# Table of surface energy, density of states near the Fermi level and work function for films with (001) faces

Here we collect 12 films with (001) faces. For each, the surface energy, density of states near the Fermi level and work function were calculated with PBE, using GPAW 26.7.0.

| crystal | crystal structure | film | surface energy (J/m²) | DOS within 0.2 eV of the Fermi level (states/eV per atom) | work function (eV) |
|---|---|---|---|---|---|
| WO2(001) | rutile | 5.4 Å | 1.23 | 0.19 | 3.87 |
| Zr3CN2(001) | I4/mmm | 7.0 Å | 1.22 | 0.26 | 2.38 |
| In2B(001) | Pnnm | 9.5 Å | 0.71 | 0.43 | 4.13 |
| VB(001) | Cmcm | 7.4 Å | 3.85 | 0.43 | 3.97 |
| SrSi(001) | Cmcm | 8.1 Å | 0.65 | 0.65 | 2.94 |
| NiO(001) | rock salt | 12.6 Å | 0.65 | 0.74 | 4.27 |
| TiSiGe(001) | C2/c | 4.3 Å | 1.52 | 0.76 | 3.86 |
| NbWMo(001) | Cmcm | 11.4 Å | 2.79 | 0.78 | 4.53 |
| ZrNi(001) | Cmcm | 10.2 Å | 1.88 | 0.87 | 3.87 |
| HfSi(001) | Pnma | 5.2 Å | 2.28 | 0.93 | 4.15 |
| RhO2(001) | rutile | 4.7 Å | 2.05 | 1.09 | 5.34 |
| Pt4Ir(001) | I4/m | 7.9 Å | 1.99 | 1.57 | 5.57 |

The work function ranges from 2.38 eV for Zr3CN2(001) up to 5.57 eV for Pt4Ir(001). Crystals with a higher density of states near the Fermi level mostly have a larger work function as well, although this is a tendency rather than a strict rule. Not every pair follows this. Although TiSiGe(001) has a higher density of states near the Fermi level than In2B(001) (0.76 states/eV per atom against 0.43 states/eV per atom), its work function is smaller (3.86 eV against 4.13 eV).